Calculated density, density of states near the Fermi level and mean nearest-neighbour distance: crystals of space group C2/m

Calculations with r2SCAN in the unnamed plane-wave code gave density, density of states near the Fermi level and mean nearest-neighbour distance for 9 crystals of space group C2/m. The table collects the results.

| crystal | density (g/cm³) | DOS within 0.2 eV of the Fermi level (states/eV per atom) | mean nearest-neighbour distance (Å) |
|---|---|---|---|
| Ru2Mo | 11.622 | 0.789 | 2.6268 |
| Ta2Br | 12.609 | 0.725 | 2.6806 |
| NbMo3N4 | 8.880 | 0.427 | 2.1580 |
| GaBSb2 | 6.843 | 0.410 | 2.6141 |
| NiCuAg2Sn4 | 8.310 | 0.337 | 2.6264 |
| Al2Cu2Pt | 9.391 | 0.278 | 2.5485 |
| ZrTa4C5 | 12.704 | 0.266 | 2.2246 |
| TaW2Si6 | 9.619 | 0.228 | 2.6230 |
| NaLiGa8 | 5.114 | 0.186 | 2.6428 |

No clear link between the density of states near the Fermi level and the mean nearest-neighbour distance appears in these data. The mean nearest-neighbour distance ranges from 2.1580 Å for NbMo3N4 to 2.6806 Å for Ta2Br.